Using Quantum ESPRESSO with PBEsol, we calculated the net spin moment per atom, surface energy and work function of 7 films with (100) faces. Here are the numbers.

```
crystal,crystal structure,film,net moment per atom (μB),surface energy (J/m²),work function (eV)
MnCoSi(100),Pnma,5.6 Å,1.3,2.5,4.1
FeNi4Pd2(100),C2/m,4.2 Å,1.0,2.2,4.8
CoF2(100),rutile,11.5 Å,1.0,0.7,5.7
FeCo2Ni(100),I-4m2,5.2 Å,1.7,2.9,4.8
CoNi6(100),C2/m,14.9 Å,0.8,2.7,4.8
MnGaNi2(100),I4/mmm,7.5 Å,1.1,2.1,4.6
Li2CrF6(100),P4_2/mnm,9.1 Å,0.2,0.9,7.8
```

Looking at the net spin moment per atom, FeCo2Ni(100) comes out on top with 1.7 μB, and Li2CrF6(100) comes last with 0.2 μB. As a rule of thumb for this table, the larger the net spin moment per atom, the smaller the work function, although the trend is not strict. The trend does not hold for FeCo2Ni(100) and MnGaNi2(100). The net spin moment per atom is 1.7 μB for FeCo2Ni(100) and 1.1 μB for MnGaNi2(100), while the work function is 4.8 eV for FeCo2Ni(100), which is larger than the 4.6 eV of MnGaNi2(100). On average, the net spin moment per atom is 1.2 μB for the 4 crystals that contain cobalt and 0.8 μB for all others.